Films that contain antimony: calculated work function and mean nearest-neighbour distance

Calculations with PBEsol in VASP 6.6.1 provided the work function and mean nearest-neighbour distance of 11 films that contain antimony, which are listed in the table below.

```
crystal          crystal structure                     film  work function (eV)  mean nearest-neighbour distance (Å)
Mg4AlSb(11-20)                R-3m                    9.4 Å               3.663                                2.772
ZrSb(001)                    P2_13                    8.4 Å               3.978                                2.886
SbTe(10-10)                  P-3m1                    8.7 Å               3.993                                2.856
InNi2Sb(010)                Pmn2_1                   12.2 Å               4.154                                2.521
InAg4Sn2Sb(010)                  –  10 Å, Sb at the surface               4.273                                2.818
TaFeSb(110)           half-Heusler                    8.3 Å               4.322                                2.450
NiCuSb2(11-20)               P-3m1                    4.0 Å               4.348                                2.465
InAlSb2(010)                    Cm                   11.2 Å               4.360                                2.834
OsSb2(100)                       –   9 Å, Sb at the surface               4.637                                2.569
RuSbS(001)                  P2_1/c                   11.5 Å               4.671                                2.369
SnSb(110)                rock salt                    8.6 Å               4.682                                2.920
```

Knowing the work function of a crystal in this table gives no clear indication of its mean nearest-neighbour distance. With a work function of 4.671 eV for RuSbS(001) and 4.682 eV for SnSb(110), the two crystals are almost equal in this respect. Their mean nearest-neighbour distance, however, is 2.369 Å and 2.920 Å.